## Density, formation energy, volume per atom and minimum direct gap computed for crystals that contain gallium

The table below lists the density, formation energy, volume per atom and minimum direct gap of 13 crystals that contain gallium, all calculated with PBEsol in GPAW 26.7.0.

\begin{tabular}{lrrrrr}
\hline
crystal & structure & density (g/cm³) & formation energy (eV/atom) & volume per atom (Å³) & minimum direct gap (eV) \\
\hline
GaSnF5 & Immm & 4.23 & -2.42 & 15.9 & 3.76 \\
CsRbGa6 & Cm & 5.25 & -0.18 & 25.2 & 0.45 \\
NaGaSe2 & I4/mcm & 4.63 & -0.84 & 22.5 & 1.64 \\
Al2GaAsP2 & P3m1 & 3.38 & -0.47 & 21.3 & 1.63 \\
Y2GaInO6 & P-6m2 & 5.76 & -2.71 & 13.2 & 2.57 \\
Ga5InAs6 & P31m & 5.31 & -0.28 & 23.8 & 0.17 \\
Ga3Os & P4\_2/mnm & 9.34 & -0.26 & 17.7 & 0.88 \\
Na3GaF6 & Fm-3m & 3.12 & -2.68 & 13.5 & 5.34 \\
Al3GaSb4 & Amm2 & 4.57 & -0.12 & 29.0 & 0.52 \\
Sc4AlGaAs6 & P3m1 & 3.86 & -0.65 & 26.1 & 0.86 \\
Al2GaInSb4 & P-42m & 4.98 & -0.11 & 30.2 & 0.48 \\
AlGaSbAs & I2\_12\_12\_1 & 4.73 & -0.23 & 25.7 & 0.73 \\
Ga2CdS4 & I-4 & 4.03 & -0.70 & 22.4 & 2.10 \\
\hline
\end{tabular}

The largest minimum direct gap in the table belongs to Na3GaF6, at 5.34 eV, while Ga5InAs6 has the smallest, at 0.17 eV. On the whole, crystals with a higher formation energy tend to have a smaller minimum direct gap, although the trend is not without exceptions. A counterexample is Al3GaSb4, whose formation energy (-0.12 eV/atom) is higher than that of Ga5InAs6 (-0.28 eV/atom) but whose minimum direct gap (0.52 eV) is larger than the value for Ga5InAs6 (0.17 eV). The 3 crystals that contain antimony have a mean minimum direct gap of 0.58 eV, compared with 1.94 eV for the others. Y2GaInO6 and Na3GaF6 have nearly the same formation energy (-2.71 eV/atom and -2.68 eV/atom), yet their minimum direct gap differs clearly, 2.57 eV against 5.34 eV.